**Films with (100) faces: calculated mean nearest-neighbour distance and work function**

We calculate the mean nearest-neighbour distance and work function of 12 films with (100) faces with PBE, using VASP 6.6.1, and collect the results in the table below.

```
crystal,crystal structure,film,mean nearest-neighbour distance (Å),work function (eV)
Al5Ag(100),C2/m,7.1 Å,2.846,4.03
TiPtSi2(100),Pmn2_1,8.1 Å,2.515,4.40
Pt2Si(100),I4/mmm,11.9 Å,2.462,5.21
TiSi2(100),Fddd,7.2 Å,2.461,3.89
NbNi2Ge(100),Pmmn,8.0 Å,2.456,4.50
LiFe2AgAs2(100),–,"8 Å, Ag at the surface",2.441,4.66
LiFeAs(100),P4/nmm,5.7 Å,2.417,4.00
TiNiSi2(100),Pmn2_1,5.7 Å,2.417,4.42
CoPtSiGe(100),P2_1,4.8 Å,2.379,4.77
HfNi2Si2(100),I4/mmm,7.5 Å,2.360,4.67
HfCoNiSi2(100),I-4m2,7.5 Å,2.321,4.44
Ti4CN(100),Cmmm,14.1 Å,2.081,3.61
```

The mean nearest-neighbour distance is largest for Al5Ag(100), at 2.846 Å, and smallest for Ti4CN(100), at 2.081 Å. If you sort by work function, the mean nearest-neighbour distances come out with no clear pattern.